**Crystals that contain nickel: mean nearest-neighbour distance and Debye temperature**

Below are the calculated mean nearest-neighbour distance and Debye temperature of 11 crystals that contain nickel. The calculations used MACE-MPA-0 as implemented in MACE.

| crystal | structure | mean nearest-neighbour distance (Å) | elastic Debye temperature (K) |
|---|---|---|---|
| AlTlNi2 | P4/mmm | 2.66 | 277.19 |
| FeCoNiPt | P4/mmm | 2.55 | 414.91 |
| Zr7NiSi8 | Pm | 2.55 | 467.49 |
| NiPdPt6Si8 | Pm | 2.41 | 337.56 |
| Ni6Pd2Si7Ge | Pm | 2.32 | 447.00 |
| Ni2Pd2SiGe3 | Pm | 2.39 | 321.86 |
| Co2NiRu | Cmmm | 2.56 | 511.48 |
| ScNiP | half-Heusler | 2.45 | 497.38 |
| FeNiW4B4 | C2/m | 2.10 | 557.49 |
| CoNiRu | Pmm2 | 2.47 | 494.35 |
| Al7Co2Ni2Cu4 | P3m1 | 2.43 | 418.46 |

Among these crystals, AlTlNi2 has the largest mean nearest-neighbour distance, 2.66 Å, and FeNiW4B4 has the smallest, 2.10 Å. Sorting the crystals by Debye temperature does not bring any clear order into their mean nearest-neighbour distances.